Density, band gap and mean nearest-neighbour distance of crystals that contain silver

This page collects calculated density, band gap and mean nearest-neighbour distance for 9 crystals that contain silver. The calculations used vdW-DF3-opt2 in Quantum ESPRESSO. Mean atomic masses were not calculated. They were taken from the formulas.

| crystal | structure | mean atomic mass (u) | density (g/cm³) | band gap (eV) | mean nearest-neighbour distance (Å) |
|---|---|---|---|---|---|
| HfBeAg2S4 | I-42m | 66 | 5.29 | 1.788 | 2.263 |
| BeAg2SnS4 | I-42m | 59 | 4.68 | 0.220 | 2.267 |
| AlAgS2 | P3m1 | 50 | 4.51 | 1.676 | 2.412 |
| Al2GaAg3S6 | P31m | 53 | 4.78 | 1.265 | 2.417 |
| GaCd2AgSe2S2 | Fmm2 | 78 | 5.21 | 0.578 | 2.427 |
| GaAgSe2 | P-4m2 | 84 | 5.57 | 0.000 | 2.501 |
| In4CuAgAs2Te4 | C222 | 108 | 5.74 | 0.000 | 2.642 |
| GaAgTe2 | P-4m2 | 108 | 5.81 | 0.000 | 2.703 |
| AgAuSn8 | C222 | 125 | 8.11 | 0.000 | 2.889 |

The highest density in the table belongs to AgAuSn8, at 8.11 g/cm³. The lowest belongs to AlAgS2, at 4.51 g/cm³. On the whole, the mean atomic mass is higher in crystals whose density is higher. The tendency does not hold for HfBeAg2S4 compared with GaCd2AgSe2S2. HfBeAg2S4 has the higher density, 5.29 g/cm³ against 5.21 g/cm³. Its mean atomic mass of 66 u is still lower than the 78 u of GaCd2AgSe2S2. The mean density is 4.89 g/cm³ for the 5 crystals that contain sulfur. It is 6.31 g/cm³ for all other entries.